Films that contain arsenic compared by mean nearest-neighbour distance and band gap

Calculations with PBEsol, run in VASP 6.6.1, provide the mean nearest-neighbour distance and band gap of the 6 films that contain arsenic in the table below.

\begin{tabular}{lrrrr}
\hline
crystal & crystal structure & film & mean nearest-neighbour distance (Å) & band gap (eV) \\
\hline
CoAs2(010) & P2\_1/c & 5.8 Å & 2.2657 & 0.2 \\
Cu2As(100) & P4/nmm & 9.4 Å & 2.4148 & 0.0 \\
Ni3As2P(10-10) & – & 9 Å, P at the surface & 2.3376 & 0.0 \\
ZnCdAsI(11-20) & R3m & 4.4 Å & 2.4622 & 2.3 \\
CsFe2As2(101) & I4/mmm & 10.8 Å & 2.5287 & 0.0 \\
Ga3AsP2(010) & Imm2 & 17.5 Å & 2.3595 & 0.8 \\
\hline
\end{tabular}

The mean nearest-neighbour distance ranges from 2.2657 Å for CoAs2(010) to 2.5287 Å for CsFe2As2(101). The band gap does not follow the mean nearest-neighbour distance in any clear way here.